**Films that contain zinc compared by mean nearest-neighbour distance, surface energy, band gap and ionisation energy**

Using PBE in VASP 6.6.1, we computed the mean nearest-neighbour distance, surface energy, band gap and ionisation energy of 11 films that contain zinc. The table summarizes what came out.

| crystal | crystal structure | film | mean nearest-neighbour distance (Å) | surface energy (J/m²) | band gap (eV) | ionisation energy (eV) |
|---|---|---|---|---|---|---|
| ZnBeO2(110) | I-42d | 6.1 Å | 1.6751 | 1.024 | 2.6 | 6.214 |
| ZnSiN2(100) | Pna2_1 | 13.2 Å | 1.7856 | 1.837 | 2.0 | 5.511 |
| TiZnO3(11-20) | R3c | 7.7 Å | 1.8570 | 0.950 | 2.6 | 7.009 |
| Mg5ZnO6(10-10) | P31m | 5.0 Å | 1.9328 | 1.358 | 2.4 | 5.268 |
| ZnS2(001) | Pa-3 | 6.0 Å | 2.1985 | 0.129 | 1.5 | 5.227 |
| ZnSiP2(110) | I-42d | 5.7 Å | 2.2461 | 0.839 | 0.3 | 5.489 |
| Zn4CdSeS4(11-20) | R3m | 3.9 Å | 2.3040 | 0.220 | 2.6 | 6.111 |
| ZnSe(10-10) | wurtzite | 3.5 Å | 2.4040 | 0.216 | 2.2 | 5.761 |
| ZnTe(110) | zinc blende | 6.5 Å | 2.6285 | 0.261 | 1.7 | 5.255 |
| MgZnTe2(100) | Pmn2_1 | 8.9 Å | 2.6672 | 0.220 | 2.3 | 5.608 |
| CaZn2Sb2(10-11) | P-3m1 | 10.4 Å | 2.7589 | 0.279 | 0.4 | 4.041 |

- Compare ZnSiN2(100) (ionisation energy 5.511 eV) with ZnSiP2(110) (ionisation energy 5.489 eV). The ionisation energy is nearly the same, yet the band gap is 2.0 eV in one case and 0.3 eV in the other.
- Sorting by ionisation energy and by band gap gives broadly similar orders, since crystals with a higher ionisation energy tend to have a larger band gap.
- When ZnSiN2(100) and Mg5ZnO6(10-10) are compared, the tendency is reversed: ZnSiN2(100) has the higher ionisation energy, 5.511 eV against 5.268 eV, yet its band gap is smaller, 2.0 eV against 2.4 eV.
- A second exception is ZnSiP2(110), which has a higher ionisation energy than ZnS2(001) (5.489 eV against 5.227 eV), yet its band gap is smaller than that of ZnS2(001) (0.3 eV against 1.5 eV).